### Surface energy and band gap of films with (010) faces that contain phosphorus: calculated values

Please find below the surface energy and band gap of 13 films with (010) faces that contain phosphorus, which I calculated with PBEsol in GPAW.

```
crystal,crystal structure,film,surface energy (J/m²),band gap (eV)
RuWP2(010),Pmn2_1,11.6 Å,2.39,0.000
TaNbP4(010),Cm,4.9 Å,2.17,0.000
AlBPN(010),Cm,4.6 Å,1.06,0.000
ZrP2(010),Pnma,5.2 Å,1.47,0.000
Ta3As2P(010),Imm2,10.2 Å,2.84,0.000
Bi4PClO4(010),C2/m,5.7 Å,0.66,0.000
Ag3SnP7(010),P2_1/m,16.5 Å,0.98,0.235
Al6Sb3AsP2(010),Cm,18.6 Å,0.63,0.350
In3SbAsP(010),Imm2,10.9 Å,0.53,0.500
Al6Sb3As2P(010),Cm,12.5 Å,0.63,0.606
In4SbAsP2(010),Cm,8.6 Å,0.52,1.014
In4AsP3(010),Cm,10.5 Å,0.58,1.179
Al2AsP(010),Pmc2_1,13.6 Å,0.75,1.274
```

There is a general tendency for the surface energy to be lower where the band gap is larger. For Al2AsP(010) and In3SbAsP(010) the tendency is reversed. The band gap is 1.274 eV for Al2AsP(010) and 0.500 eV for In3SbAsP(010), while the surface energy is 0.75 J/m² and 0.53 J/m², so that the surface energy of Al2AsP(010) is higher despite its larger band gap. Taking separately the 4 crystals that contain antimony, I find a mean surface energy of 0.58 J/m², compared with 1.43 J/m² for the other crystals.